**Crystals of space group I-42d compared by refractive index, birefringence and elastic constant C13**

The rows hold 7 crystals of space group I-42d. Their refractive index, birefringence and elastic constant C13 are calculated values, obtained with PBEsol in the unnamed plane-wave code.

```json
[
  {"crystal": "LiAlTe2", "long-wavelength refractive index": 2.507, "birefringence, extraordinary less ordinary index": 0.07, "C13 (GPa)": 26.34},
  {"crystal": "NaAlTe2", "long-wavelength refractive index": 2.435, "birefringence, extraordinary less ordinary index": -0.02, "C13 (GPa)": 20.18},
  {"crystal": "LiGaSe2", "long-wavelength refractive index": 2.449, "birefringence, extraordinary less ordinary index": 0.10, "C13 (GPa)": 34.09},
  {"crystal": "BeGeN2", "long-wavelength refractive index": 2.306, "birefringence, extraordinary less ordinary index": 0.02, "C13 (GPa)": 139.51},
  {"crystal": "GeO2", "long-wavelength refractive index": 1.680, "birefringence, extraordinary less ordinary index": 0.01, "C13 (GPa)": 22.54},
  {"crystal": "AgPN2", "long-wavelength refractive index": 2.492, "birefringence, extraordinary less ordinary index": -0.07, "C13 (GPa)": 165.01},
  {"crystal": "MgGeN2", "long-wavelength refractive index": 2.272, "birefringence, extraordinary less ordinary index": 0.09, "C13 (GPa)": 135.56}
]
```

The elastic constant C13 of AgPN2 is the highest here, at 165.01 GPa. That of NaAlTe2 is the lowest, at 20.18 GPa. No clear link between elastic constant C13 and refractive index appears here. Averaged over the 3 crystals that contain nitrogen, the elastic constant C13 is 146.69 GPa. Over all other crystals it is 25.79 GPa.